This page collects the calculated maximum shift of a host atom and density of states near the Fermi level of 7 point defects in crystals that contain bismuth, obtained with PBE in Quantum ESPRESSO.

```
crystal    crystal structure                                                defect  max. shift of a host atom (Å)  DOS within 0.4 eV of the Fermi level (states/eV per atom)
NaBi                  P4/mmm                     Bi interstitial, cell of 33 atoms                           1.11                                                      0.376
YBi                rock salt                      Y interstitial, cell of 33 atoms                           0.42                                                      0.298
PdBi               NiAs type                     Pd interstitial, cell of 33 atoms                           0.19                                                      0.503
Au2Bi            cubic Laves                          Bi vacancy, cell of 23 atoms                           0.12                                                      0.336
Li5Bi                    R32  Li vacancy (next to 3 Bi and 9 Li), cell of 23 atoms                           0.09                                                      0.376
Ti4GaBiC2              P-6m2                          Ga vacancy, cell of 31 atoms                           0.08                                                      0.622
La4BiSb                 I4mm                          Sb vacancy, cell of 29 atoms                           0.07                                                      1.344
```

- The maximum shift of a host atom ranges from 0.07 Å for the Sb vacancy in La4BiSb to 1.11 Å for the Bi interstitial in NaBi.
- Where the maximum shift of a host atom is larger, the density of states near the Fermi level is usually lower.
- Compare the Bi interstitial in NaBi and the Bi vacancy in Au2Bi: the maximum shift of a host atom of the Bi interstitial in NaBi is larger (1.11 Å against 0.12 Å), but its density of states near the Fermi level is higher (0.376 states/eV per atom against 0.336 states/eV per atom).